# Films with (0001) faces, calculated ionisation energy, minimum direct gap and electron affinity

This page collects calculated ionisation energy, minimum direct gap and electron affinity for 9 films with (0001) faces. The calculations used HSE06@PBE in GPAW. We did not relax the structures again here. They had already been relaxed with LDA.

```json
[
  {"crystal": "SiSn(0001)", "crystal structure": "R-3m", "film": "13.7 Å, H-capped", "ionisation energy (eV)": 4.83, "minimum direct gap (eV)": 1.2, "electron affinity (eV)": 3.636},
  {"crystal": "Ag3AuS2(0001)", "crystal structure": "R32", "film": "5.5 Å", "ionisation energy (eV)": 5.90, "minimum direct gap (eV)": 1.7, "electron affinity (eV)": 4.426},
  {"crystal": "LuAl3O6(0001)", "crystal structure": "–", "film": "9 Å, Lu at the surface", "ionisation energy (eV)": 3.34, "minimum direct gap (eV)": 2.1, "electron affinity (eV)": 1.215},
  {"crystal": "In2S3(0001)", "crystal structure": "R-3c", "film": "8.7 Å", "ionisation energy (eV)": 7.44, "minimum direct gap (eV)": 2.8, "electron affinity (eV)": 4.729},
  {"crystal": "GaInO3(0001)", "crystal structure": "R-3", "film": "4.7 Å", "ionisation energy (eV)": 6.51, "minimum direct gap (eV)": 3.0, "electron affinity (eV)": 3.522},
  {"crystal": "Al3InO6(0001)", "crystal structure": "–", "film": "9 Å, In at the surface", "ionisation energy (eV)": 5.64, "minimum direct gap (eV)": 3.5, "electron affinity (eV)": 2.111},
  {"crystal": "Si3N4(0001)", "crystal structure": "P6_3/m", "film": "5.8 Å", "ionisation energy (eV)": 7.01, "minimum direct gap (eV)": 3.7, "electron affinity (eV)": 3.296},
  {"crystal": "GeO2(0001)", "crystal structure": "P3_221", "film": "5.6 Å", "ionisation energy (eV)": 9.33, "minimum direct gap (eV)": 4.0, "electron affinity (eV)": 5.415},
  {"crystal": "Al2O3(0001)", "crystal structure": "–", "film": "9 Å, Al at the surface", "ionisation energy (eV)": 7.70, "minimum direct gap (eV)": 6.4, "electron affinity (eV)": 1.318}
]
```

Of all entries, Al2O3(0001) has the largest minimum direct gap, 6.4 eV. SiSn(0001) has the smallest one, 1.2 eV. Crystals with a higher ionisation energy mostly have a larger minimum direct gap as well. In2S3(0001) and Al3InO6(0001) go against this tendency. In2S3(0001) has the higher ionisation energy (7.44 eV against 5.64 eV), but its minimum direct gap is smaller (2.8 eV against 3.5 eV). 5 crystals in the table contain oxygen. Their mean minimum direct gap is 3.8 eV, compared with 2.4 eV for the remaining ones.